# Point defects in crystals that contain sulfur: gap between filled and empty levels, change in volume per atom and substitution energy

The table below lists the gap between filled and empty levels, change in volume per atom and substitution energy of 8 point defects in crystals that contain sulfur, calculated with rVV10 in the unnamed code.

```
crystal     crystal structure                      defect  gap between filled and empty levels (eV)  change in volume (%)  substitution energy (eV)
SiS2                   P2_1/c  Bi-doped, cell of 36 atoms                                     0.208                  3.82                       2.6
GaS                      R-3m  Te-doped, cell of 52 atoms                                     0.978                  1.86                       1.1
InSbS                    C2/m  Se-doped, cell of 36 atoms                                     0.634                  0.50                       0.3
GaTlSeS                 P-6m2  As-doped, cell of 32 atoms                                     0.000                  0.19                       1.2
Sb2S3                    Pnma  Au-doped, cell of 40 atoms                                     0.464                 −0.02                       1.9
Ge3SnSe3S                  Pm  Br-doped, cell of 32 atoms                                     0.000                 −0.34                       0.0
Hf2SnSe3S3               P3m1  In-doped, cell of 36 atoms                                     0.000                 −0.72                       0.4
Ga4Te3S                    Cm  Zn-doped, cell of 32 atoms                                     0.000                 −0.80                       0.4
```

Split by whether they contain selenium, the crystals give mean values of gap between filled and empty levels of 0.000 eV for the 3 that do and 0.457 eV for those that do not. In general, a larger change in volume per atom goes with a larger gap between filled and empty levels in this table, though not in every case. For Bi-doped SiS2 and Se-doped InSbS, the tendency is reversed. Although Bi-doped SiS2 has the larger change in volume per atom (3.82 % against 0.50 %), its gap between filled and empty levels of 0.208 eV is smaller than that of Se-doped InSbS, 0.634 eV. Defect energies refer to neutral defects, with atoms exchanged with the pure elements.